For 15 crystals of four elements, the table gives the densities of states near the Fermi level as calculated with LAK in VASP 6.6.1. Structural relaxation had been carried out separately, with PBEsol. The column of mean atomic mass is derived from the formula rather than calculated.

| crystal | mean atomic mass (u) | DOS within 0.2 eV of the Fermi level (states/eV per atom) |
|---|---|---|
| W2MoSi3Ge3 (Cm) | 85.1 | 0.08 |
| PtGe4Te3Se2 (Cm) | 102.6 | 0.50 |
| InBAsP (Pmm2) | 57.9 | 0.01 |
| Zr2Hf2C3N (R-3m) | 73.7 | 0.13 |
| TiNbMo2N4 (Pmmm) | 48.6 | 0.55 |
| Ti3Co3SiGe2 (P-6) | 54.9 | 0.66 |
| ZrHfGeSe6 (P3m1) | 90.7 | 0.35 |
| Si3Ge2PbC2 (Cm) | 57.6 | 0.22 |
| CaMnCoP2 (I-4m2) | 43.2 | 0.40 |
| In2NiSnO6 (P-6m2) | 50.3 | 0.14 |
| KInSeO (Pmm2) | 62.2 | 0.07 |
| Hf2TiNb2N5 (Immm) | 66.1 | 0.43 |
| CaMnIrP2 (I-4m2) | 69.8 | 0.41 |
| Ti2MoCN2 (P3m1) | 38.6 | 0.43 |
| Li2PdPbO4 (I-4m2) | 48.9 | 0.20 |

The density of states near the Fermi level of Ti3Co3SiGe2, 0.66 states/eV per atom, is the highest in the table, and that of InBAsP, 0.01 states/eV per atom, is the lowest. The values of density of states near the Fermi level and mean atomic mass in the table appear unrelated. The mean density of states near the Fermi level is 0.07 states/eV per atom for the 3 crystals that contain indium and 0.36 states/eV per atom for all others.